**Crystals of two elements: volume per atom and density**

The following volume per atom and density values were obtained from VASP calculations with PBEsol+D3(BJ). The set comprised 15 crystals of two elements. No calculation was needed for the mean atomic mass, which followed from the formula.

```
crystal              volume per atom (Å³)  density (g/cm³)  mean atomic mass (u)
PbS (Cmcm)                           23.9              8.3                 119.6
PtSe2 (CdI2 type)                    18.7             10.4                 117.7
TaN (P6/mmm)                         11.2             14.5                  97.5
CdSe (wurtzite)                      27.4              5.8                  95.7
PtS2 (CdI2 type)                     16.1              8.9                  86.4
GaAs (wurtzite)                      22.0              5.5                  72.3
HfB2 (P6/mmm)                         9.5             11.6                  66.7
ZnS (zinc blende)                    18.7              4.3                  48.7
CoO (I4/mmm)                          9.6              6.5                  37.5
CoO (rock salt)                       8.8              7.1                  37.5
Sc2C (antifluorite)                  14.0              4.0                  34.0
MgB (CsCl type)                      11.4              2.6                  17.6
MgB2 (cubic Laves)                    8.5              3.0                  15.3
BN (wurtzite)                         5.8              3.5                  12.4
Li2O (antifluorite)                   7.6              2.2                  10.0
```

The volume per atom ranged from 5.8 Å³ for BN to 27.4 Å³ for CdSe. In most cases, the crystals with the larger volume per atom also showed the higher mean atomic mass. ZnS and TaN went against this trend. ZnS had the larger volume per atom of the two (18.7 Å³ against 11.2 Å³), yet its mean atomic mass was lower: 48.7 u against 97.5 u. A pair with almost equal volume per atom but distinct mean atomic mass was TaN and MgB: 11.2 Å³ and 11.4 Å³, against 97.5 u and 17.6 u. The mean volume per atom was 8.8 Å³ among the 4 crystals that contain boron and 16.2 Å³ among the rest.